**Elastic constant C44 and volume per atom of crystals that contain yttrium**

Each row gives elastic constant C44 and volume per atom for one of 20 crystals that contain yttrium. The numbers were calculated with MACE-MPA-0, using MACE 0.3.16.

```json
[
  {"crystal": "YNbNi2Sn2", "structure": "R3m", "C44 (GPa)": 61.57, "volume per atom (Å³)": 19.778},
  {"crystal": "YScN2", "structure": "P4/mmm", "C44 (GPa)": 149.02, "volume per atom (Å³)": 13.289},
  {"crystal": "YSc3Ga3In2P9", "structure": "P31m", "C44 (GPa)": 32.08, "volume per atom (Å³)": 19.148},
  {"crystal": "LuYBiP", "structure": "R3m", "C44 (GPa)": 55.39, "volume per atom (Å³)": 25.901},
  {"crystal": "YScFe2O6", "structure": "P-3m1", "C44 (GPa)": 89.32, "volume per atom (Å³)": 12.473},
  {"crystal": "Y2ScGaN4", "structure": "R-3m", "C44 (GPa)": 82.52, "volume per atom (Å³)": 12.594},
  {"crystal": "LaYTi2O6", "structure": "P4/mmm", "C44 (GPa)": 57.20, "volume per atom (Å³)": 12.118},
  {"crystal": "YAlO3", "structure": "cubic perovskite", "C44 (GPa)": 136.52, "volume per atom (Å³)": 10.225},
  {"crystal": "Lu3YZr4Hf8", "structure": "P-6m2", "C44 (GPa)": 39.17, "volume per atom (Å³)": 24.234},
  {"crystal": "Y2Te2Se", "structure": "P-6m2", "C44 (GPa)": 10.93, "volume per atom (Å³)": 36.615},
  {"crystal": "YSc4InN6", "structure": "P4mm", "C44 (GPa)": 139.75, "volume per atom (Å³)": 12.408},
  {"crystal": "YTaN2", "structure": "P6_3/mmc", "C44 (GPa)": 146.05, "volume per atom (Å³)": 11.995},
  {"crystal": "Y2CrCoO6", "structure": "P-6m2", "C44 (GPa)": 76.12, "volume per atom (Å³)": 12.733},
  {"crystal": "Y4Sb2O", "structure": "I4/mmm", "C44 (GPa)": 20.43, "volume per atom (Å³)": 24.357},
  {"crystal": "Y3Zn2Pd", "structure": "P4/mmm", "C44 (GPa)": 35.42, "volume per atom (Å³)": 22.516},
  {"crystal": "YScGa2O6", "structure": "R3", "C44 (GPa)": 58.61, "volume per atom (Å³)": 11.659},
  {"crystal": "GdYSi4", "structure": "I-4m2", "C44 (GPa)": 40.37, "volume per atom (Å³)": 19.126},
  {"crystal": "YFeNi3Cu", "structure": "P-6m2", "C44 (GPa)": 61.01, "volume per atom (Å³)": 14.244},
  {"crystal": "YAlCo3Si", "structure": "P6_3/mmc", "C44 (GPa)": 82.40, "volume per atom (Å³)": 14.130},
  {"crystal": "LaYIn2O6", "structure": "P3m1", "C44 (GPa)": 46.16, "volume per atom (Å³)": 14.004}
]
```

A larger volume per atom mostly goes with a lower elastic constant C44 here. An example against the trend: YScN2 has a volume per atom of 13.289 Å³, YScGa2O6 one of 11.659 Å³. The elastic constant C44 of YScN2 is 149.02 GPa, which is higher than 58.61 GPa for YScGa2O6. Likewise, YNbNi2Sn2 and LaYIn2O6 do not follow the tendency. The volume per atom is larger for YNbNi2Sn2 (19.778 Å³) than for LaYIn2O6 (14.004 Å³). The elastic constant C44 of YNbNi2Sn2 is nonetheless higher (61.57 GPa vs. 46.16 GPa). The volume per atom of LaYTi2O6 (12.118 Å³) is close to that of YTaN2 (11.995 Å³). The elastic constant C44, however, is 57.20 GPa for LaYTi2O6 and 146.05 GPa for YTaN2. The highest elastic constant C44 in the table belongs to YScN2, at 149.02 GPa. The lowest belongs to Y2Te2Se, at 10.93 GPa. The 4 crystals that contain nitrogen have a mean elastic constant C44 of 129.34 GPa. The others average 56.42 GPa.